Each row is one of 11 crystals of four elements. The columns give the volume per atom, bulk modulus and minimum optical phonon frequency. These were calculated in tblite 0.8.0 with GFN1-xTB.

| crystal | volume per atom (Å³) | bulk modulus (GPa) | min. optical phonon at Γ (cm⁻¹) |
|---|---|---|---|
| Ga4SbAsP2 (P-42m) | 24.3 | 63.36 | 59.0 |
| Al2GaAsP2 (Imm2) | 21.8 | 67.34 | 82.2 |
| Ga2In3AsN6 (P3m1) | 15.1 | 83.66 | 37.3 |
| ScGa6InN8 (P-42m) | 12.8 | 100.98 | 81.2 |
| AlB5As2P4 (P3m1) | 13.9 | 128.21 | 59.5 |
| B4SbAsP2 (Pmm2) | 13.3 | 147.15 | 115.2 |
| B5SbAs2P2 (R3m) | 13.3 | 150.66 | 73.0 |
| Si4GePbN8 (I-4) | 11.6 | 160.71 | 112.5 |
| Si4GeSnC4 (Imm2) | 13.2 | 166.59 | 94.5 |
| ZrSi4GeN8 (I-4) | 11.2 | 178.03 | 82.4 |
| HfTi5C3N3 (Cm) | 9.8 | 229.02 | 121.7 |

Crystals with a higher bulk modulus mostly have a smaller volume per atom. B5SbAs2P2 is an exception. Its bulk modulus is higher than that of ScGa6InN8 (150.66 GPa against 100.98 GPa). But its volume per atom is larger: 13.3 Å³ against 12.8 Å³. The bulk modulus is highest for HfTi5C3N3 (229.02 GPa) and lowest for Ga4SbAsP2 (63.36 GPa).